### Point defects in crystals that contain hafnium: calculated maximum atomic spin moment, gap between filled and empty levels and change in volume per atom

This table collects our PBEsol results for the maximum atomic spin moment, gap between filled and empty levels and change in volume per atom of 11 point defects in crystals that contain hafnium. We run all calculations in the unnamed code.

```
crystal    crystal structure                      defect  max. spin moment of an atom (μB)  gap between filled and empty levels (eV)  change in volume (%)
HfO2                P4_2/nmc                    6.25% Co                              3.00                                     0.298                   0.5
HfSnO4                  Pmma                     6.25% N                              0.64                                     0.622                   0.7
La2MgHfO6             P2_1/c                     4.17% N                              0.61                                     0.388                   0.5
ThHf2O6                P-31m                     2.78% N                              0.59                                     0.829                   0.3
Ba2HfTiO6               Pmm2                     16.7% N                              0.56                                     0.000                   0.7
HfTi3O8                 Amm2                     12.5% F                              0.33                                     0.000                  -3.2
Hf3Ge3N8                Imm2                     3.12% C                              0.33                                     0.451                   0.6
Hf2TiO6                 C222                      25% Ag                              0.21                                     0.045                 -10.5
HfGeO4                 F-43m  Ga-doped, cell of 24 atoms                              0.18                                     0.000                  -9.7
ZrHf3O8                 Pmm2  In-doped, cell of 24 atoms                              0.12                                     0.000                   1.4
Sr6HfO8                Fm-3m                    12.5% Br                              0.02                                     0.000                  19.3
```

We see gap between filled and empty levels and maximum atomic spin moment move together in most rows: a crystal with a larger gap between filled and empty levels usually has a larger maximum atomic spin moment. ThHf2O6 with 2.78% N and HfO2 with 6.25% Co go against this tendency: ThHf2O6 with 2.78% N has the larger gap between filled and empty levels (0.829 eV against 0.298 eV), yet its maximum atomic spin moment is smaller, 0.59 μB against 3.00 μB. A second exception involves Hf2TiO6 with 25% Ag and Ba2HfTiO6 with 16.7% N: Hf2TiO6 with 25% Ag has the larger gap between filled and empty levels (0.045 eV against 0.000 eV), yet its maximum atomic spin moment is smaller than that of Ba2HfTiO6 with 16.7% N (0.21 μB against 0.56 μB).